Refractive index, band gap and density for a set of crystals of space group Cc

The table lists 13 crystals of space group Cc with their refractive index, band gap and density. We calculate all values with PBEsol in VASP 6.6.1.

| crystal | long-wavelength refractive index | band gap (eV) | density (g/cm³) |
|---|---|---|---|
| SiGeP2O | 3.02 | 1.05 | 3.2 |
| Al3AsP2 | 2.95 | 1.37 | 2.8 |
| Ti2N2O | 3.48 | 1.39 | 4.5 |
| HfSiGeN4 | 2.58 | 1.44 | 7.0 |
| SiGeSnN4 | 2.43 | 1.55 | 5.5 |
| Be3Te2S | 2.67 | 1.83 | 4.5 |
| AlGaS3 | 2.38 | 2.20 | 3.0 |
| MgZnSeS | 2.33 | 2.21 | 3.7 |
| TiSiN2O | 2.20 | 2.50 | 2.8 |
| TiGeN2O | 2.22 | 2.58 | 3.5 |
| Si2CSO | 2.31 | 2.66 | 2.5 |
| TiSiO4 | 1.61 | 4.09 | 1.9 |
| SiO2 | 1.49 | 5.60 | 2.1 |

The band gap and the refractive index tend to move in opposite directions. A larger band gap usually goes with a lower refractive index. TiSiN2O has a band gap of 2.50 eV and a refractive index of 2.20. Si2CSO has a larger band gap, 2.66 eV. Its refractive index, 2.31, is nonetheless higher. This pair goes against the trend. At the top of the refractive index scale stands Ti2N2O, with 3.48. At the bottom stands SiO2, with 1.49.